Below you will find 8 crystals of space group Cmc2_1 that contain nitrogen with their mean nearest-neighbour distance and lattice parameter c, all of them computed with PBE in CP2K 2026.2.

```
crystal	mean nearest-neighbour distance (Å)	c (Å)
RuMoN2	2.065	5.83
AlIn2N3	2.045	5.54
Ti2SeN2	2.016	5.39
Ti2SN2	1.987	5.38
Al2InN3	1.952	5.26
InB2N3	1.679	4.47
Si2N2O	1.672	4.89
AlB2N3	1.616	4.39
```

Crystals with a larger mean nearest-neighbour distance mostly have a larger lattice parameter c as well. InB2N3 and Si2N2O go against this. The mean nearest-neighbour distance of InB2N3 is larger (1.679 Å against 1.672 Å), but its lattice parameter c is smaller than that of Si2N2O (4.47 Å against 4.89 Å). The lattice parameter c ranges from 4.39 Å for AlB2N3 to 5.83 Å for RuMoN2.